The table lists surface energy, density of states near the Fermi level and work function for 8 films with (11-20) faces. All values were calculated at the PBE level with Quantum ESPRESSO.

```
crystal           crystal structure    film  surface energy (J/m²)  DOS within 0.2 eV of the Fermi level (states/eV per atom)  work function (eV)
InHg(11-20)                    R-3m  11.1 Å                  0.286                                                      0.496                3.81
PtTeSe(11-20)                  P3m1   7.8 Å                  0.776                                                      0.680                4.93
NiHI(11-20)                P6_3/mmc  11.1 Å                  0.258                                                      0.643                5.22
PdPtSbI(11-20)                 P3m1   8.5 Å                  0.342                                                      0.436                4.60
ScTaC2(11-20)                  R-3m   6.4 Å                  2.969                                                      0.190                3.49
Co2NiSiGe(11-20)              P-6m2   7.6 Å                  1.619                                                      1.097                4.77
TiMoC(11-20)                   P3m1   6.0 Å                  3.029                                                      0.916                3.52
ZrNb3C4(11-20)                 R-3m   8.0 Å                  3.043                                                      0.365                3.59
```

Where the work function is larger, the surface energy is usually lower. Compare PtTeSe(11-20) (work function 4.93 eV, surface energy 0.776 J/m²) with InHg(11-20) (work function 3.81 eV, surface energy 0.286 J/m²). Here the crystal with the larger work function has the higher surface energy. Another exception is ZrNb3C4(11-20) compared with ScTaC2(11-20). The larger work function belongs to ZrNb3C4(11-20), with 3.59 eV versus 3.49 eV for ScTaC2(11-20). The surface energy of ZrNb3C4(11-20) is still higher, at 3.043 J/m² versus 2.969 J/m² for ScTaC2(11-20). The highest surface energy in the table belongs to ZrNb3C4(11-20), at 3.043 J/m². The lowest belongs to NiHI(11-20), at 0.258 J/m².